**Calculated band gap and effective electron mass of crystals of space group C222**

Here we collect the band gap and effective electron mass of 6 crystals of space group C222. The values come from calculations with GLLB-SC, run in GPAW 26.7.0. A separate relaxation with r2SCAN gave the crystal structures used here. The column for mean atomic mass does not come from the calculations. It is taken from the formula.

\begin{tabular}{lrrr}
\hline
crystal & band gap (eV) & mean atomic mass (u) & electron mass (mₑ) \\
\hline
Zn2BeF6 & 9.410 & 28.2 & 0.84 \\
Al2GaN3 & 5.133 & 27.6 & 0.29 \\
ZnBe2F6 & 10.873 & 21.9 & 1.01 \\
Si2GeO6 & 8.175 & 25.0 & 0.60 \\
ZrSi2O6 & 8.893 & 27.0 & 0.65 \\
Si2SnO6 & 6.468 & 30.1 & 0.71 \\
\hline
\end{tabular}

The effective electron mass is largest for ZnBe2F6, at 1.01 mₑ. It is smallest for Al2GaN3, at 0.29 mₑ. Crystals with a larger band gap mostly have a larger effective electron mass as well. An exception is Si2GeO6. Its band gap of 8.175 eV is larger than the 6.468 eV of Si2SnO6. Its effective electron mass of 0.60 mₑ is smaller than the 0.71 mₑ of Si2SnO6.